The following 9 crystals that contain indium are listed with their product of resistivity and mean free path, electron–phonon coupling constant and Drude plasma energy, as calculated in the unnamed plane-wave code with PBEsol. Mean atomic mass: from the formula, not from the calculations.

| crystal | structure | resistivity × mean free path (×10⁻¹⁶ Ω m²) | mean atomic mass (u) | electron–phonon coupling λ | Drude plasma energy (eV) |
|---|---|---|---|---|---|
| InAg2 | Cmcm | 10.100 | 110.2 | 0.296 | 7.87 |
| InCu2Sb | P-6m2 | 11.093 | 90.9 | 0.297 | 6.99 |
| InAuPd2 | P3m1 | 10.804 | 131.2 | 0.321 | 5.48 |
| In2Pt | antifluorite | 9.468 | 141.6 | 0.322 | 7.80 |
| ZrInNi4 | F-43m | 12.186 | 73.5 | 0.448 | 3.01 |
| InAu3 | Pmm2 | 10.669 | 176.4 | 0.452 | 7.54 |
| In2Au | P4/mmm | 12.038 | 142.2 | 0.621 | 6.91 |
| InTe | rock salt | 11.612 | 121.2 | 0.634 | 6.89 |
| Sc3InB | Pm-3m | 17.347 | 52.1 | 0.720 | 2.60 |

The table shows a tendency toward a larger electron–phonon coupling constant in crystals with a larger product of resistivity and mean free path. The tendency does not hold for InCu2Sb and In2Pt. Although the product of resistivity and mean free path of InCu2Sb (11.093 ×10⁻¹⁶ Ω m²) is larger than that of In2Pt (9.468 ×10⁻¹⁶ Ω m²), its electron–phonon coupling constant (0.297) is smaller than that of In2Pt (0.322). Likewise, ZrInNi4 has a larger product of resistivity and mean free path than InTe (12.186 ×10⁻¹⁶ Ω m² against 11.612 ×10⁻¹⁶ Ω m²) and still a smaller electron–phonon coupling constant (0.448 against 0.634).